For 8 crystals that contain hafnium we calculated the volume per atom, effective electron mass and band gap with PBE+U, using SIESTA. The results are collected in the table below.

```
crystal     structure  volume per atom (Å³)  electron mass (mₑ)  band gap (eV)
HfTiPb2O6        Amm2                 13.78                0.30          2.371
HfGeO4           Cmmm                 11.45                0.30          1.210
HfTiPb2O6        P4mm                 13.87                0.31          2.528
Zr2HfPb3O9       Amm2                 14.88                0.33          2.619
Ba3HfO5        I4/mcm                 19.19                0.40          2.653
BaSrHf2O6        Cmmm                 14.50                0.48          3.538
BaSrHfTiO6       Pmmm                 13.69                0.68          2.599
BaHf2PbO6        Pmm2                 14.79                0.90          3.325
```

The effective electron mass and the band gap broadly increase together across the table. BaSrHfTiO6 and Ba3HfO5 depart from this pattern: with 0.68 mₑ against 0.40 mₑ, BaSrHfTiO6 has the larger effective electron mass, yet its band gap of 2.599 eV is smaller than the 2.653 eV found for Ba3HfO5. The mean effective electron mass is 0.61 mₑ for the 4 crystals that contain barium and 0.31 mₑ for those that do not.

It should be borne in mind that some of these crystals are purely hypothetical, and calculations of this type do not reveal which of them can be made.